### Table of maximum shift of a host atom and outward shift of the neighbours for point defects in crystals that contain zinc

For 11 point defects in crystals that contain zinc I computed the maximum shift of a host atom and outward shift of the neighbours using SevenNet-l3i5+D3(BJ) as implemented in SevenNet 0.13.0. The values are collected below.

| crystal | crystal structure | defect | max. shift of a host atom (Å) | mean outward shift of neighbours (Å) |
|---|---|---|---|---|
| ZnO | wurtzite | Zn vacancy, cell of 35 atoms | 0.274 | 0.18 |
| Rb2CaZnF6 | P4/mmm | Rb vacancy, cell of 29 atoms | 0.191 | 0.10 |
| MgZn2O3 | P3m1 | Mg-on-Zn antisite (site 3 of 4), cell of 36 atoms | 0.021 | −0.02 |
| ZnN2O6 | Pa-3 | O vacancy, cell of 35 atoms | 0.240 | −0.07 |
| Cu2ZnSnS4 | I-4 | Cu vacancy (site 2 of 2), cell of 31 atoms | 0.115 | −0.11 |
| ZnBe2CdO4 | Pm | Zn-on-Cd antisite, cell of 32 atoms | 0.216 | −0.16 |
| MgZnO2 | Cm | O vacancy (site 5 of 6), cell of 23 atoms | 0.241 | −0.18 |
| Zn2CdS3 | R3 | Cd vacancy (site 2 of 2), cell of 23 atoms | 0.263 | −0.25 |
| Mg3Zn2CdSe6 | P3m1 | Mg vacancy (site 2 of 3), cell of 35 atoms | 0.285 | −0.27 |
| MgZnCd3Te5 | Cm | Cd vacancy (site 2 of 3), cell of 29 atoms | 0.389 | −0.37 |
| Zn4Hg2SeS5 | R3m | Hg vacancy (next to 3 S and 1 Se), cell of 35 atoms | 0.397 | −0.37 |

Where the outward shift of the neighbours is larger, the maximum shift of a host atom tends to be smaller, with some exceptions. The Zn vacancy in ZnO does not fit this: its outward shift of the neighbours is larger than that of the Cu vacancy in Cu2ZnSnS4 (0.18 Å against −0.11 Å), yet its maximum shift of a host atom is larger (0.274 Å against 0.115 Å). I get a mean outward shift of the neighbours of −0.26 Å for the 4 crystals that contain cadmium and −0.07 Å for the remaining ones.